Maximum gap near the Fermi level and substitution energy for a set of vanadium-doped crystals

We calculated the maximum gap near the Fermi level and substitution energy for 10 vanadium-doped crystals using r2SCAN in GPAW, and the results are gathered in the table.

| crystal | crystal structure | defect | max. gap near the Fermi level (eV) | substitution energy (eV) |
|---|---|---|---|---|
| Al2O3 | R-3c | V-doped, cell of 40 atoms | 2.61 | 2.2 |
| ZrHf3O8 | I-42m | V-doped, cell of 24 atoms | 1.81 | 4.1 |
| TaNbO5 | P2/m | V-doped, cell of 28 atoms | 1.79 | 2.9 |
| ZnGeN2 | Pna2_1 | V-doped, cell of 32 atoms | 1.74 | -1.1 |
| Ti2Si3C5 | P3m1 | V-doped, cell of 30 atoms | 1.28 | 0.9 |
| SiC | wurtzite | V-doped, cell of 36 atoms | 1.27 | 2.1 |
| ZrSiC2 | P3m1 | V-doped, cell of 32 atoms | 1.19 | 0.5 |
| CdTe | P3_121 | V-doped, cell of 24 atoms | 0.80 | 0.4 |
| HgTe | P3_221 | V-doped, cell of 24 atoms | 0.69 | -0.2 |
| Cu2ZnSnS4 | I-4 | V-doped, cell of 32 atoms | 0.56 | -1.2 |

The substitution energy mostly follows the maximum gap near the Fermi level. Crystals whose maximum gap near the Fermi level is larger generally show a higher substitution energy. There are exceptions, V-doped ZnGeN2 among them. Its maximum gap near the Fermi level (1.74 eV) is larger than that of V-doped ZrSiC2 (1.19 eV), while its substitution energy (-1.1 eV) is lower than that of V-doped ZrSiC2 (0.5 eV). Of all entries, V-doped ZrHf3O8 has the highest substitution energy (4.1 eV) and V-doped Cu2ZnSnS4 has the lowest substitution energy (-1.2 eV). These are neutral defects. Any atom added or removed is taken from or given to the pure element.